This table shows the heat capacity at 300 K, mean nearest-neighbour distance, entropy at 298 K and elastic constant C11 of 6 crystals that contain silicon. None of the values is measured: all were calculated in UPET with PET-OMAD-S.

| crystal | structure | isobaric heat capacity at 300 K (J/(K·mol of atoms)) | mean nearest-neighbour distance (Å) | entropy at 298 K (J/(K·mol of atoms)) | C11 (GPa) |
|---|---|---|---|---|---|
| TiSi3C4 | P3m1 | 15.04 | 1.90 | 10.8 | 392 |
| Si3Ge | P-3m1 | 20.90 | 2.37 | 23.5 | 150 |
| Si3Sn | P3m1 | 21.47 | 2.42 | 26.7 | 120 |
| FeSi | CsCl type | 21.52 | 2.37 | 19.8 | 383 |
| Ru4Si3Ge | R3 | 22.28 | 2.39 | 25.4 | 323 |
| LaIrSi3 | I4mm | 23.10 | 2.52 | 30.3 | 171 |

The mean nearest-neighbour distance ranges from 1.90 Å for TiSi3C4 to 2.52 Å for LaIrSi3. There is a tendency in the table for the entropy at 298 K to be higher where the mean nearest-neighbour distance is larger.